For 19 crystals of three elements, we calculated bulk modulus, mean nearest-neighbour distance and shear modulus with MACE-MPA-0 in MACE. The results are in the table.

\begin{tabular}{lrrr}
\hline
crystal & bulk modulus (GPa) & mean nearest-neighbour distance (Å) & shear modulus (GPa) \\
\hline
Ba4BiSb (Cmcm) & 21.6 & 3.613 & 11.9 \\
Ge4TeS3 (Pm-3m) & 65.3 & 2.805 & 34.3 \\
Si4Ge3Sn3 (Imm2) & 63.7 & 2.492 & 22.6 \\
MnFe4Pt5 (P2/m) & 190.2 & 2.682 & 75.3 \\
Sc5Al2N7 (I-4m2) & 152.9 & 2.033 & 47.7 \\
Ta2NbN3 (R32) & 407.2 & 2.224 & 172.2 \\
SrCaO4 (I422) & 94.0 & 1.864 & 31.6 \\
Fe2NiCu (P4/mmm) & 173.2 & 2.508 & 71.3 \\
CoNiB (Ima2) & 246.3 & 2.117 & 108.0 \\
LiCuSi2 (Cmcm) & 68.3 & 2.462 & 25.2 \\
Al8CoCu3 (C2) & 110.6 & 2.482 & 39.9 \\
LuY3O6 (Cm) & 148.3 & 2.257 & 42.5 \\
FeCuRe2 (Pmm2) & 263.8 & 2.625 & 75.9 \\
CrRuAs2 (Pmc2\_1) & 109.4 & 2.453 & 56.8 \\
Ba4CaO5 (I4/m) & 66.0 & 2.592 & 37.4 \\
Li12Bi3Sb (Pm-3m) & 28.4 & 2.876 & 23.2 \\
CsRbI2 (R-3m) & 10.3 & 3.773 & 5.0 \\
BaSr5O6 (P-62m) & 72.9 & 2.570 & 38.9 \\
NbCoPb (half-Heusler) & 171.7 & 2.638 & 68.9 \\
\hline
\end{tabular}

The shear modulus is highest for Ta2NbN3, with 172.2 GPa, and lowest for CsRbI2, with 5.0 GPa. The bulk modulus and the shear modulus mostly go together: a higher bulk modulus usually means a higher shear modulus. SrCaO4 and Ba4CaO5 break the trend. With 94.0 GPa, the bulk modulus of SrCaO4 is higher than the 66.0 GPa of Ba4CaO5. The shear modulus of SrCaO4 is lower, though: 31.6 GPa against 37.4 GPa. A further case is LiCuSi2 against Ge4TeS3. With 68.3 GPa, LiCuSi2's bulk modulus is higher than the 65.3 GPa of Ge4TeS3. Even so, LiCuSi2's shear modulus of 25.2 GPa is lower than the 34.3 GPa of Ge4TeS3.